Using BEEF-vdW in VASP 6.6.1, we computed the density and lattice parameter a of 6 crystals of space group I4/mmm that contain aluminium. The table summarizes what came out. Note for newcomers: the mean atomic mass column comes from the chemical formula, not from the calculations.

| crystal | mean atomic mass (u) | density (g/cm³) | a (Å) |
|---|---|---|---|
| Al4Co2RhRu | 53.7 | 7.0 | 4.16 |
| Al4Co2AgRu | 54.3 | 6.8 | 4.05 |
| TaAl3 | 65.5 | 6.8 | 3.86 |
| AlO | 21.5 | 2.7 | 3.55 |
| Al2O3 | 20.4 | 2.8 | 3.54 |
| Ti3Al4 | 35.9 | 3.7 | 2.96 |

- Sorting by lattice parameter a and by density gives broadly similar orders, since crystals with a larger lattice parameter a tend to have a higher density.
- When AlO and Ti3Al4 are compared, the tendency is reversed: AlO has the larger lattice parameter a, 3.55 Å against 2.96 Å, yet its density is lower, 2.7 g/cm³ against 3.7 g/cm³.
- The lattice parameter a spans a range from 2.96 Å for Ti3Al4 up to 4.16 Å for Al4Co2RhRu.